## Table of formation energy and density of states near the Fermi level for crystals of space group P-4m2

We ran PBEsol calculations in Quantum ESPRESSO for 20 crystals of space group P-4m2, and the table gives their formation energy and density of states near the Fermi level.

```
crystal,formation energy (eV/atom),DOS within 0.2 eV of the Fermi level (states/eV per atom)
TaAl2W5,-0.114,0.3
Fe3Co3Pb2C2,0.220,0.9
VFeN2,-0.645,0.8
CdCuO2,-0.755,0.2
Y2Ni2S3O3,-1.489,0.3
Co4Ni3Cu,0.038,1.1
Nb2Co3Ir3,-0.395,0.6
ZrNbO4,-2.964,0.6
FeCoN2,-0.200,0.6
In3BP2N2,0.022,0.1
Al2W5Mo,-0.105,0.4
Y2V2S3O3,-1.975,0.4
In4Sb3N,0.152,0.2
ZrAlTlAs2,-0.210,0.7
Mn4Co2SiGe,-0.292,0.8
Ti2ZnCuSi4,-0.515,0.2
Ni3Pt3As2,-0.050,1.0
NiCuO2,-0.757,0.6
In2AsN,0.085,0.2
Y2Mn2S3O3,-1.758,0.4
```

For these crystals, the density of states near the Fermi level and the formation energy show no evident connection. For the formation energy, the two ends of the table are ZrNbO4 at -2.964 eV/atom and Fe3Co3Pb2C2 at 0.220 eV/atom.